For 7 crystals of space group Pm that contain silver, the lattice parameter b and lattice parameter a given here were calculated with PBE+D3(BJ), using CP2K. The mean atomic mass is included for comparison. It follows from the formula and was not calculated.

| crystal | b (Å) | a (Å) | mean atomic mass (u) |
|---|---|---|---|
| CuAg5Sb2 | 4.7372 | 5.214 | 105.8 |
| CuAg5Sn2 | 4.7280 | 5.098 | 105.0 |
| CuAg5Bi2 | 4.7129 | 5.488 | 127.6 |
| In2CuAg5 | 4.6903 | 5.017 | 104.1 |
| CuAg5Ge2 | 4.5839 | 4.931 | 93.5 |
| InCu2Ag | 4.4403 | 4.800 | 87.4 |
| Cu2AgSn | 4.4105 | 4.929 | 88.4 |

At 4.7372 Å, the lattice parameter b of CuAg5Sb2 is the largest listed here. The smallest value, 4.4105 Å, is that of Cu2AgSn. Crystals with a larger lattice parameter b mostly also have a higher mean atomic mass. Not every pair follows the pattern. For CuAg5Sb2 and CuAg5Bi2, the lattice parameters b are 4.7372 Å and 4.7129 Å, so CuAg5Sb2 has the larger lattice parameter b, yet the mean atomic masses are 105.8 u and 127.6 u, and the mean atomic mass of CuAg5Sb2 is the lower one.